### Density of states near the Fermi level and distance to the site's neighbours computed for a set of point defects in crystals that contain palladium

Each of the 7 point defects in crystals that contain palladium in the table was calculated with PBEsol in VASP, and the table gives the resulting density of states near the Fermi level and distance to the site's neighbours.

```
crystal	crystal structure	defect	DOS within 0.4 eV of the Fermi level (states/eV per atom)	mean distance to neighbours (Å)
Pd	fcc	Cu-doped, cell of 27 atoms	1.67	2.71
PdPtTe4	P-3m1	Br-doped, cell of 24 atoms	0.46	2.75
TiPdSi2	Pmn2_1	Ge-doped, cell of 32 atoms	0.46	2.70
Pd3B	Pnma	25% C	0.42	2.12
InPd5As	P4/mmm	Co-doped, cell of 28 atoms	0.34	2.79
PdPt3Si4	Pmc2_1	16.7% Ga	0.32	2.71
Ni3PdSi4	Pm	6.25% In	0.28	2.62
```

The distance to the site's neighbours ranges from 2.12 Å for Pd3B with 25% C to 2.79 Å for Co-doped InPd5As. No clear connection between distance to the site's neighbours and density of states near the Fermi level can be seen among these crystals. With distances to the site's neighbours of 2.71 Å and 2.70 Å, Cu-doped Pd and Ge-doped TiPdSi2 are almost alike in this respect, but the density of states near the Fermi level is 1.67 states/eV per atom for Cu-doped Pd and 0.46 states/eV per atom for Ge-doped TiPdSi2.